**Results for crystals that contain hafnium: formation energy and volume per atom**

Using VASP 6.6.1 with PBEsol, we computed formation energy and volume per atom for 8 crystals that contain hafnium. The values follow. The mean atomic mass is taken from the formula rather than computed.

| crystal | mean atomic mass (u) | formation energy (eV/atom) | volume per atom (Å³) |
|---|---|---|---|
| ZrHfIn2 (Pmc2_1) | 124.84 | -0.15 | 22.22 |
| ZrHfV2Si2Ge2 (Pmm2) | 71.63 | -0.37 | 15.86 |
| HfTiGe2 (Pmma) | 92.90 | -0.52 | 16.90 |
| HfAl2Pt (Pmc2_1) | 106.88 | -0.54 | 16.54 |
| HfTiSi2 (Pmc2_1) | 70.63 | -0.85 | 15.70 |
| Zr2Hf2TaNbN6 (C2) | 74.78 | -1.72 | 11.19 |
| HfTi3NbN5 (R3m) | 48.50 | -1.80 | 9.97 |
| HfTiPb2O6 (Amm2) | 73.68 | -2.53 | 13.23 |

Broadly, a crystal with a larger volume per atom also has a higher formation energy. This does not hold for HfTiGe2 and ZrHfV2Si2Ge2. Although HfTiGe2 has the larger volume per atom (16.90 Å³ against 15.86 Å³), its formation energy of -0.52 eV/atom is lower than the -0.37 eV/atom of ZrHfV2Si2Ge2.

ZrHfIn2 shows the highest formation energy here (-0.15 eV/atom), while HfTiPb2O6 shows the lowest (-2.53 eV/atom). Crystals that contain titanium (4 in all) average -1.43 eV/atom in formation energy, against -0.69 eV/atom for the remaining ones.